Table of minimum optical phonon frequency and elastic constant C12 for crystals that contain iron

The table lists minimum optical phonon frequency and elastic constant C12 for 13 crystals that contain iron, calculated with SevenNet-0 in SevenNet.

| crystal | structure | min. optical phonon at Γ (cm⁻¹) | C12 (GPa) |
|---|---|---|---|
| ScMn3Fe3Sn6 | P6mm | 30.60 | 66.29 |
| Ca2VFeO6 | P4/mmm | −216.58 | 83.25 |
| FeCoNi | P3m1 | 78.04 | 83.68 |
| Ga2FePt | P4/mmm | 77.12 | 93.29 |
| Fe3Co2Pt | P4/mmm | 69.14 | 93.71 |
| Ti2FeCoSb2 | R3m | 74.74 | 95.43 |
| CaMnFeP2 | I-4m2 | 158.29 | 98.05 |
| BeFeNi2 | P4/mmm | 109.24 | 102.17 |
| AlFeNi6 | P4/mmm | 116.41 | 107.84 |
| MnFe2Co | P3m1 | 92.52 | 143.53 |
| MnFeNi6 | P4/mmm | 129.11 | 145.08 |
| CdFeCo2 | Heusler | 134.56 | 158.85 |
| VFeC | P3m1 | 187.41 | 166.24 |

On the whole, elastic constant C12 follows minimum optical phonon frequency: the higher the minimum optical phonon frequency, the higher the elastic constant C12, with exceptions. CaMnFeP2 and MnFe2Co go against this: CaMnFeP2 has the higher minimum optical phonon frequency (158.29 cm⁻¹ against 92.52 cm⁻¹) but the lower elastic constant C12 (98.05 GPa against 143.53 GPa). The highest elastic constant C12 belongs to VFeC (166.24 GPa), the lowest elastic constant C12 to ScMn3Fe3Sn6 (66.29 GPa). Negative frequencies in the table stand for imaginary modes, so the structure is not stable in this form. Whether each crystal can be made is not shown by calculations of this kind, and some are known only on paper.